### Calculated maximum shift of a host atom, outward shift of the neighbours and defect formation energy of point defects in crystals that contain antimony

Calculated maximum shift of a host atom, outward shift of the neighbours and defect formation energy are tabulated for 8 point defects in crystals that contain antimony. Calculations were done with PET-OMat-S+D3(BJ) in UPET 0.3.1.

| crystal | crystal structure | defect | max. shift of a host atom (Å) | mean outward shift of neighbours (Å) | defect formation energy (eV) |
|---|---|---|---|---|---|
| Bi3SbTe6 | R3m | Te vacancy (site 2 of 6), cell of 29 atoms | 0.103 | -0.06 | 1.96 |
| Bi3SbTe5S | Pm | Bi vacancy (site 2 of 3), cell of 29 atoms | 0.277 | -0.09 | 1.83 |
| AlIn3Sb2P2 | R3m | In-on-P antisite (next to 3 Al and 1 In), cell of 32 atoms | 0.255 | 0.09 | 1.75 |
| NbFeSb | half-Heusler | Sb-on-Nb antisite, cell of 24 atoms | 0.037 | 0.03 | 1.56 |
| BiSbTe3 | – | Te vacancy (next to 2 Bi and 1 Sb), sheet, cell of 19 atoms | 0.236 | -0.11 | 1.36 |
| Sb2Te3 | – | Sb-on-Te antisite (3-fold site), sheet, cell of 45 atoms | 0.105 | -0.10 | 0.58 |
| Al2InSb3 | Imm2 | Al-on-In antisite, cell of 30 atoms | 0.128 | -0.13 | -0.04 |
| Ga3SbAsP | Imm2 | P-on-Sb antisite, cell of 30 atoms | 0.217 | -0.20 | -0.73 |

In this table, the outward shift of the neighbours does not follow the maximum shift of a host atom in any clear way. The defects are neutral. Their energies are for atoms exchanged with the pure elements.